The table below lists maximum atomic spin moment and density of states near the Fermi level for 9 crystals that contain ruthenium, calculated with LDA in SIESTA. The calculations used structures previously relaxed with PBEsol.

| crystal | max. spin moment of an atom (μB) | DOS within 0.2 eV of the Fermi level (states/eV per atom) |
|---|---|---|
| HfVRuN3 (I4mm) | 0.503 | 0.76 |
| SrCaTaRuO6 (F-43m) | 0.301 | 0.42 |
| CoNiRu (I4mm) | 0.002 | 1.61 |
| CoRu (R-3m) | 0.000 | 1.40 |
| MnNi2Pt3Ru2 (Cmmm) | 2.376 | 1.53 |
| BaRuO3 (cubic perovskite) | 0.596 | 0.83 |
| CoRu2Mo (P-6m2) | 1.029 | 1.17 |
| HfRuPb2O6 (I4/m) | 1.279 | 0.35 |
| ZrRu2N3 (I4/mmm) | 0.385 | 0.76 |

Density of states near the Fermi level does not follow maximum atomic spin moment in any clear way across this table.